**Table of band gap and effective electron mass for crystals that contain magnesium**

The table below lists the band gap and effective electron mass of 6 crystals that contain magnesium, as calculated with PBEsol+D3(BJ) in Quantum ESPRESSO. The geometries entering these calculations come from an earlier relaxation with PBE.

<table>
<tr><th>crystal</th><th>structure</th><th>band gap (eV)</th><th>electron mass (mₑ)</th></tr>
<tr><td>MgZn2CdSe4</td><td>P-42m</td><td>1.1</td><td>0.099</td></tr>
<tr><td>Mg2ZnCdSe4</td><td>P-42m</td><td>1.4</td><td>0.129</td></tr>
<tr><td>MgZn2CdO4</td><td>Amm2</td><td>0.6</td><td>0.170</td></tr>
<tr><td>MgZnO2</td><td>P3m1</td><td>1.6</td><td>0.241</td></tr>
<tr><td>MgAlInO4</td><td>R3m</td><td>2.4</td><td>0.295</td></tr>
<tr><td>MgO</td><td>wurtzite</td><td>3.3</td><td>0.336</td></tr>
</table>

- As the band gap increases, the effective electron mass mostly increases too.
- Not every pair follows this pattern. For MgZn2CdSe4 the band gap is 1.1 eV and for MgZn2CdO4 it is 0.6 eV, so MgZn2CdSe4 has the larger band gap, yet the effective electron mass of MgZn2CdSe4, 0.099 mₑ, is smaller than the 0.170 mₑ of MgZn2CdO4.
- The band gap is largest for MgO, at 3.3 eV, and smallest for MgZn2CdO4, at 0.6 eV.
- Averaged over the 3 crystals that contain cadmium, the band gap is 1.0 eV. For the remaining crystals the mean is 2.4 eV.